The table lists the band gaps of 14 crystals that contain barium, calculated with HISS in the unnamed code. Before these calculations, the structures were relaxed using HSE06. The column of mean atomic mass is taken from the formula alone.

```
crystal     structure  mean atomic mass (u)  band gap (eV)
Ba2Al3FeO8         P3                  38.5            5.8
Ba2Al3GaO8         P3                  39.5            6.3
Ba2CuP2O8        C2/m                  40.6            4.7
Ba2Al3InO8         P3                  42.7            5.4
Ba2Sc3GaO8         P3                  43.4            5.5
Ba2GaFe3O8         P3                  45.7            4.0
BaSrGe2O6       Fm-3m                  46.6            2.5
BaMoO4         I4_1/a                  49.5            6.5
BaY2NiO5         Immm                  50.4            3.7
BaTiS4           C2/c                  52.2            2.7
Ba2GaIn3O8         P3                  58.3            3.9
BaSrPb2O6        Imm2                  73.5            1.2
Ba2ZnAsN       P2_1/m                  85.8            1.6
Ba2HfSe4       I4/mmm                 109.9            1.5
```

Crystals with a higher mean atomic mass mostly have a smaller band gap. BaMoO4 goes against this: its mean atomic mass is higher than that of Ba2CuP2O8 (49.5 u against 40.6 u), yet its band gap is larger (6.5 eV against 4.7 eV). Ba2GaIn3O8 is another exception: its mean atomic mass is higher than that of BaSrGe2O6 (58.3 u against 46.6 u), yet its band gap of 3.9 eV is larger than the 2.5 eV of BaSrGe2O6. The 11 crystals that contain oxygen average 4.5 eV in band gap, the others 1.9 eV. The band gap ranges from 1.2 eV for BaSrPb2O6 to 6.5 eV for BaMoO4.